For 10 crystals that contain cadmium, the formation energy, mean nearest-neighbour distance and density were computed at the WC level with GPAW. The table gives the results. No calculation was needed for the mean atomic mass, which follows from the formula.

| crystal | structure | mean atomic mass (u) | formation energy (eV/atom) | mean nearest-neighbour distance (Å) | density (g/cm³) |
|---|---|---|---|---|---|
| CdHgSeS | P3m1 | 106 | −0.4001 | 2.5733 | 6.55 |
| Be2CdGe2 | P4/nmm | 55 | 0.2375 | 2.4620 | 5.93 |
| Cd2TeSe | R3m | 108 | −0.4532 | 2.6744 | 5.80 |
| CsCdSb | P4/nmm | 122 | −0.4122 | 3.2125 | 5.75 |
| LiCdSb | P6_3mc | 80 | −0.3483 | 2.8803 | 5.69 |
| BeCd2HgS4 | Pmm2 | 70 | −0.5998 | 2.3189 | 5.37 |
| GaInCdSiAs4 | I-4 | 78 | −0.1718 | 2.4472 | 5.28 |
| Cd2Sn2AsP3 | C2 | 79 | −0.0961 | 2.5377 | 5.10 |
| Zn3CdS4 | P3m1 | 55 | −0.7587 | 2.3387 | 4.42 |
| Mg3CdS4 | P3m1 | 39 | −1.2398 | 2.4564 | 2.82 |

The table shows a tendency for the mean nearest-neighbour distance to rise along with the mean atomic mass. BeCd2HgS4 and Mg3CdS4 go against this tendency. BeCd2HgS4 has the higher mean atomic mass (70 u against 39 u), yet its mean nearest-neighbour distance, 2.3189 Å, is smaller than that of Mg3CdS4, 2.4564 Å. GaInCdSiAs4 and Be2CdGe2 do not follow the tendency either. GaInCdSiAs4 reaches the higher mean atomic mass of the two (78 u against 55 u), yet its mean nearest-neighbour distance (2.4472 Å) is smaller than that of Be2CdGe2 (2.4620 Å). At the top of the mean nearest-neighbour distance range stands CsCdSb with 3.2125 Å. At the bottom stands BeCd2HgS4 with 2.3189 Å.